Calculated density, minimum direct gap and lattice parameter a for crystals of space group P4/nmm that contain oxygen

We used SIESTA with vdW-DF-cx to calculate the density, minimum direct gap and lattice parameter a of 10 crystals of space group P4/nmm that contain oxygen. The table shows what came out. Only the mean atomic mass is not a calculated result here. It follows from the formula alone.

```
crystal	density (g/cm³)	minimum direct gap (eV)	a (Å)	mean atomic mass (u)
LiLaSO	4.6	3.16	4.0071	48.48
YClO	4.7	4.97	3.8759	46.79
GeSnO2	5.8	1.87	3.7590	55.83
MgPbO2	6.1	1.65	4.0322	65.88
LaIO	6.1	3.22	4.1494	93.94
LaBiS2O	6.3	0.87	4.0505	85.60
LiBiSO	6.6	1.45	3.9434	65.99
Bi2S2O	7.5	0.87	3.9927	99.62
Bi2Se2O	8.0	0.91	4.0827	118.38
PbO	9.1	1.95	4.0798	111.60
```

The lattice parameter a ranges from 3.7590 Å for GeSnO2 up to 4.1494 Å for LaIO. When we compare the lattice parameter a with the mean atomic mass, we see that a larger lattice parameter a usually comes with a higher mean atomic mass. LiLaSO and LiBiSO depart from this pattern. The lattice parameter a is larger for LiLaSO (4.0071 Å) than for LiBiSO (3.9434 Å), yet the mean atomic mass of LiLaSO, at 48.48 u, is lower than the 65.99 u found for LiBiSO.